# Calculated mean nearest-neighbour distance and electron affinity: films that contain oxygen

This table covers 9 films that contain oxygen. For each crystal it gives mean nearest-neighbour distance and electron affinity, as calculated with PBE in Quantum ESPRESSO 7.5.

\begin{tabular}{lrrrr}
\hline
crystal & crystal structure & film & mean nearest-neighbour distance (Å) & electron affinity (eV) \\
\hline
Y2O3(0001) & R-3c & 5.0 Å & 2.1121 & 1.357 \\
TaNbO5(010) & Cm & 3.9 Å & 1.8571 & 3.970 \\
SiGeO4(100) & C2 & 4.2 Å & 1.6610 & 4.038 \\
SrCu2O3(100) & Cmmm & 8.0 Å & 1.9938 & 4.198 \\
SiO2(110) & I-4 & 12.5 Å & 1.6059 & 4.328 \\
MgZn2CdO4(010) & Cm & 6.8 Å & 1.9591 & 4.402 \\
NbSi2BiO8(100) & I-4m2 & 6.9 Å & 1.7302 & 4.524 \\
Li2NbBiO6(11-20) & R-3 & 7.9 Å & 1.9478 & 6.136 \\
SnO2(100) & Pbcn & 9.6 Å & 2.0401 & 6.856 \\
\hline
\end{tabular}

Of the crystals in the table, Y2O3(0001) has the largest mean nearest-neighbour distance, at 2.1121 Å. The smallest mean nearest-neighbour distance belongs to SiO2(110), at 1.6059 Å. Sorting the table by the electron affinity does not bring the mean nearest-neighbour distances into any clear order. The electron affinity hardly separates SiO2(110) (4.328 eV) from MgZn2CdO4(010) (4.402 eV). The mean nearest-neighbour distance does, at 1.6059 Å against 1.9591 Å.